Crystals of the WC type: density, lattice parameter c and volume per atom

The density, lattice parameter c and volume per atom of 16 crystals of the WC type were obtained from CHGNet 0.3.0 calculations run in the chgnet package, and the results are tabulated here.

```json
[
  {"crystal": "LiMg", "density (g/cm³)": 1.2, "c (Å)": 4.9420, "volume per atom (Å³)": 21.169},
  {"crystal": "MgIn", "density (g/cm³)": 4.8, "c (Å)": 4.9318, "volume per atom (Å³)": 23.971},
  {"crystal": "VN", "density (g/cm³)": 6.3, "c (Å)": 2.6341, "volume per atom (Å³)": 8.614},
  {"crystal": "NbP", "density (g/cm³)": 6.4, "c (Å)": 3.3133, "volume per atom (Å³)": 16.162},
  {"crystal": "TiCo", "density (g/cm³)": 6.4, "c (Å)": 3.9385, "volume per atom (Å³)": 13.876},
  {"crystal": "CrN", "density (g/cm³)": 6.8, "c (Å)": 2.5959, "volume per atom (Å³)": 8.057},
  {"crystal": "LiRh", "density (g/cm³)": 6.8, "c (Å)": 4.2554, "volume per atom (Å³)": 13.410},
  {"crystal": "NbC", "density (g/cm³)": 7.3, "c (Å)": 2.9040, "volume per atom (Å³)": 11.854},
  {"crystal": "NbN", "density (g/cm³)": 8.0, "c (Å)": 2.8935, "volume per atom (Å³)": 11.115},
  {"crystal": "MnCo", "density (g/cm³)": 8.9, "c (Å)": 4.0157, "volume per atom (Å³)": 10.583},
  {"crystal": "CdAg", "density (g/cm³)": 9.3, "c (Å)": 4.7718, "volume per atom (Å³)": 19.646},
  {"crystal": "InHg", "density (g/cm³)": 9.6, "c (Å)": 4.8747, "volume per atom (Å³)": 27.388},
  {"crystal": "TaN", "density (g/cm³)": 14.8, "c (Å)": 2.9217, "volume per atom (Å³)": 10.915},
  {"crystal": "WC", "density (g/cm³)": 15.3, "c (Å)": 2.8636, "volume per atom (Å³)": 10.615},
  {"crystal": "WN", "density (g/cm³)": 15.8, "c (Å)": 2.9304, "volume per atom (Å³)": 10.402},
  {"crystal": "PtIr", "density (g/cm³)": 21.3, "c (Å)": 4.4735, "volume per atom (Å³)": 15.095}
]
```

The lattice parameter c tended to follow the volume per atom. Crystals whose volume per atom was larger generally showed a larger lattice parameter c. The tendency did not hold for NbC and MnCo. NbC had a volume per atom of 11.854 Å³ and a lattice parameter c of 2.9040 Å, while MnCo had 10.583 Å³ and 4.0157 Å, so the larger volume per atom came with the smaller lattice parameter c.

Of the crystals in the table, InHg had the largest volume per atom, at 27.388 Å³, and CrN the smallest, at 8.057 Å³. The volume per atom showed no steady trend down the group in the series VN 8.614 Å³, NbN 11.115 Å³, TaN 10.915 Å³. A pair with nearly equal volume per atom was MnCo, at 10.583 Å³, and WN, at 10.402 Å³. The lattice parameter c was 4.0157 Å for the first and 2.9304 Å for the second.